Each row of the table is one of 9 crystals of space group P6_3/mmc. The columns give the volume per atom and formation energy. All entries were obtained with PET-OMat-S in UPET.

| crystal | volume per atom (Å³) | formation energy (eV/atom) |
|---|---|---|
| NiCu3 | 11.50 | 0.02 |
| CoCu3 | 11.62 | 0.18 |
| Nb3C2 | 13.66 | −0.36 |
| Ir3Mo | 14.60 | −0.36 |
| Ti2SnC | 15.06 | −0.76 |
| Al3Cu | 15.24 | 0.01 |
| CuAu2 | 16.12 | −0.01 |
| CuSn3 | 25.06 | 0.15 |
| CsSb | 78.03 | 0.36 |

No clear tendency links the formation energy to the volume per atom here.